We calculated effective electron mass and band gap for 12 crystals of space group Fm-3m. The method was PBEsol, and the program was VASP.

\begin{tabular}{lrr}
\hline
crystal & electron mass (mₑ) & band gap (eV) \\
\hline
La2ScAlO6 & 0.569 & 3.2 \\
ZnAg6Cl8 & 0.268 & 1.0 \\
Sr2ScTaO6 & 0.531 & 3.1 \\
Sr2HfTiO6 & 0.594 & 2.5 \\
PbAsO3 & 0.240 & 0.5 \\
Cs2InAgF6 & 0.423 & 1.9 \\
Li6MgF8 & 0.738 & 8.4 \\
K2WSnO6 & 0.335 & 2.8 \\
K3InF6 & 0.581 & 5.2 \\
RbNa2BiI6 & 0.476 & 2.5 \\
SrCaZr2O6 & 0.494 & 3.3 \\
Ca6TiO8 & 1.305 & 3.5 \\
\hline
\end{tabular}

On the whole, the effective electron mass follows the band gap upward. SrCaZr2O6 and Sr2HfTiO6 go against the tendency. The band gap is larger for SrCaZr2O6, at 3.3 eV against 2.5 eV. Its effective electron mass is still smaller, at 0.494 mₑ against 0.594 mₑ. The effective electron mass ranges from 0.240 mₑ for PbAsO3 to 1.305 mₑ for Ca6TiO8.